### Calculated minimum direct gaps of crystals of three elements

VASP calculations with PBEsol gave the minimum direct gaps of the 18 crystals of three elements in the table. The mean atomic mass follows directly from each formula and is not an output of the calculations.

```json
[
  {"crystal": "LiClO3", "structure": "Pnma", "minimum direct gap (eV)": 4.8, "mean atomic mass (u)": 18},
  {"crystal": "ScAl7N8", "structure": "P3m1", "minimum direct gap (eV)": 3.0, "mean atomic mass (u)": 22},
  {"crystal": "MgTiN2", "structure": "I-42d", "minimum direct gap (eV)": 2.7, "mean atomic mass (u)": 25},
  {"crystal": "YAl3N4", "structure": "R-3m", "minimum direct gap (eV)": 1.5, "mean atomic mass (u)": 28},
  {"crystal": "Ca4ZnO5", "structure": "R-3m", "minimum direct gap (eV)": 3.3, "mean atomic mass (u)": 31},
  {"crystal": "Al5In3N8", "structure": "Pm", "minimum direct gap (eV)": 1.6, "mean atomic mass (u)": 37},
  {"crystal": "AgAsO2", "structure": "C2/m", "minimum direct gap (eV)": 2.1, "mean atomic mass (u)": 54},
  {"crystal": "Mg4TeSe3", "structure": "P-43m", "minimum direct gap (eV)": 2.0, "mean atomic mass (u)": 58},
  {"crystal": "SiSn6O8", "structure": "P6_3mc", "minimum direct gap (eV)": 1.6, "mean atomic mass (u)": 58},
  {"crystal": "Hf3GeO8", "structure": "Amm2", "minimum direct gap (eV)": 2.5, "mean atomic mass (u)": 61},
  {"crystal": "AlIn4P5", "structure": "Cm", "minimum direct gap (eV)": 1.0, "mean atomic mass (u)": 64},
  {"crystal": "MgZn3Se4", "structure": "R3m", "minimum direct gap (eV)": 1.4, "mean atomic mass (u)": 67},
  {"crystal": "Mg3Te2Se", "structure": "P-6m2", "minimum direct gap (eV)": 1.0, "mean atomic mass (u)": 68},
  {"crystal": "Pt2PN3", "structure": "P2_1", "minimum direct gap (eV)": 0.6, "mean atomic mass (u)": 77},
  {"crystal": "SiPb6O8", "structure": "P6_3mc", "minimum direct gap (eV)": 2.3, "mean atomic mass (u)": 93},
  {"crystal": "LiTlI2", "structure": "P4/mmm", "minimum direct gap (eV)": 1.9, "mean atomic mass (u)": 116},
  {"crystal": "NaAuTe4", "structure": "P2/c", "minimum direct gap (eV)": 0.5, "mean atomic mass (u)": 122},
  {"crystal": "Pb6SeS5", "structure": "C2/m", "minimum direct gap (eV)": 0.2, "mean atomic mass (u)": 124}
]
```

Sorting by mean atomic mass roughly reverses the order by minimum direct gap, with smaller minimum direct gaps mostly among crystals of higher mean atomic mass. An exception: Hf3GeO8 has a higher mean atomic mass than YAl3N4 (61 u against 28 u), yet its minimum direct gap is larger (2.5 eV against 1.5 eV). A further exception is LiTlI2 compared with AlIn4P5. The mean atomic mass of LiTlI2 (116 u) is higher than that of AlIn4P5 (64 u), but its minimum direct gap (1.9 eV) is larger than that of AlIn4P5 (1.0 eV).